Listed below are 7 point defects in crystals that contain aluminium together with their gap between filled and empty levels and defect formation energy, as calculated in GPAW at the r2SCAN level.

| crystal | crystal structure | defect | gap between filled and empty levels (eV) | defect formation energy (eV) |
|---|---|---|---|---|
| Al4Sb2AsP | Pm | P vacancy, cell of 31 atoms | 0.00 | 4.16 |
| Al4SbAs2P | P3m1 | As vacancy (site 1 of 2), cell of 31 atoms | 0.00 | 4.20 |
| AlBN2 | R3m | B-on-Al antisite, cell of 28 atoms | 3.92 | 0.19 |
| Y6AlGaC2 | Fm-3m | Ga-on-Y antisite, cell of 30 atoms | 0.00 | 2.06 |
| Al3Ga2Sb5 | R3m | Sb vacancy (site 2 of 5), cell of 29 atoms | 0.00 | 3.99 |
| Al3Ga5As8 | P3m1 | As-on-Ga antisite (site 2 of 5), cell of 48 atoms | 0.48 | 2.34 |
| Al5AsP4 | Imm2 | P-on-Al antisite (next to 2 As and 2 P), cell of 30 atoms | 0.20 | 3.32 |

The defect formation energy and the gap between filled and empty levels tend to move in opposite directions: a higher defect formation energy mostly goes with a smaller gap between filled and empty levels. One case running against this is the P-on-Al antisite in Al5AsP4, whose defect formation energy (3.32 eV) exceeds that of the Ga-on-Y antisite in Y6AlGaC2 (2.06 eV) while its gap between filled and empty levels (0.20 eV) is larger than that of the Ga-on-Y antisite in Y6AlGaC2 (0.00 eV). The defect formation energy ranges from 0.19 eV for the B-on-Al antisite in AlBN2 up to 4.20 eV for the As vacancy in Al4SbAs2P.

The energies below are for neutral defects, where atoms are exchanged with the pure elements.